# Calculated formation energy and maximum zone-centre phonon frequency without LO shift of crystals of four elements

Listed here are 13 crystals of four elements with their formation energy and maximum zone-centre phonon frequency without LO shift. All values were calculated with PBEsol in the unnamed plane-wave code.

| crystal | formation energy (eV/atom) | max. phonon at Γ, no LO shift (cm⁻¹) |
|---|---|---|
| Li2La2Si3O10 (I4/mmm) | -2.833 | 1070.3 |
| SrTa2PbO6 (P4/mmm) | -2.529 | 671.9 |
| ZrTiPb2O6 (Amm2) | -2.443 | 787.8 |
| ZrTiPb2O6 (P2_1/c) | -2.435 | 790.9 |
| SiGeSn2O8 (Cmmm) | -1.913 | 801.0 |
| Zr2HfTaN4 (P-6m2) | -1.712 | 663.1 |
| Y2TlCuS4 (Cmcm) | -1.507 | 337.0 |
| ZrTiMo2N4 (P4mm) | -1.072 | 625.5 |
| Ni2PtSi2Ge (Pmm2) | -0.431 | 433.8 |
| NbVRuC (P-6m2) | -0.362 | 674.3 |
| ZrTi2WSi4 (I-4m2) | -0.292 | 443.6 |
| Al2GaInSb4 (R3m) | -0.095 | 319.0 |
| AlSb3PN3 (P3m1) | 0.173 | 636.7 |

Of all entries, AlSb3PN3 has the highest formation energy (0.173 eV/atom) and Li2La2Si3O10 the lowest (-2.833 eV/atom). There is a tendency for the maximum zone-centre phonon frequency without LO shift to be lower where the formation energy is higher. For AlSb3PN3 and Y2TlCuS4, the tendency is reversed. Although AlSb3PN3 has the higher formation energy (0.173 eV/atom against -1.507 eV/atom), its maximum zone-centre phonon frequency without LO shift of 636.7 cm⁻¹ is higher than that of Y2TlCuS4, 337.0 cm⁻¹. Averaged over the 5 crystals that contain oxygen, the formation energy is -2.431 eV/atom, compared with -0.662 eV/atom for the rest.